# Formation energy, density and volume per atom of crystals of space group Pa-3: calculated values

I calculated the formation energy, density and volume per atom of 12 crystals of space group Pa-3 with SevenNet-0, using SevenNet, and the values are collected below.

| crystal | formation energy (eV/atom) | density (g/cm³) | volume per atom (Å³) |
|---|---|---|---|
| AlSb | -0.0704 | 4.483 | 27.55 |
| GaSb | -0.0539 | 5.849 | 27.18 |
| PtBi2 | -0.2430 | 12.751 | 26.61 |
| PdSb2 | -0.3495 | 8.181 | 23.68 |
| CoTe2 | -0.2058 | 8.254 | 21.06 |
| CuBr | -0.2845 | 5.775 | 20.62 |
| PdS2 | -0.2037 | 5.471 | 17.25 |
| CoSe2 | -0.2883 | 7.183 | 16.71 |
| CoS2 | -0.3483 | 4.896 | 13.91 |
| PbO2 | -0.8124 | 9.761 | 13.56 |
| IrO2 | -0.7145 | 12.396 | 10.01 |
| TiO2 | -2.9083 | 4.566 | 9.68 |

AlSb has the largest volume per atom in the table (27.55 Å³), and TiO2 has the smallest volume per atom (9.68 Å³). Crystals with a larger volume per atom mostly have a higher formation energy as well. PdSb2 and PdS2 go against this. PdSb2 has the larger volume per atom of the two (23.68 Å³ against 17.25 Å³), but its formation energy of -0.3495 eV/atom is lower than the -0.2037 eV/atom of PdS2. The series CoS2 13.91 Å³, CoSe2 16.71 Å³, CoTe2 21.06 Å³ changes a single element down its group, and the volume per atom rises step by step.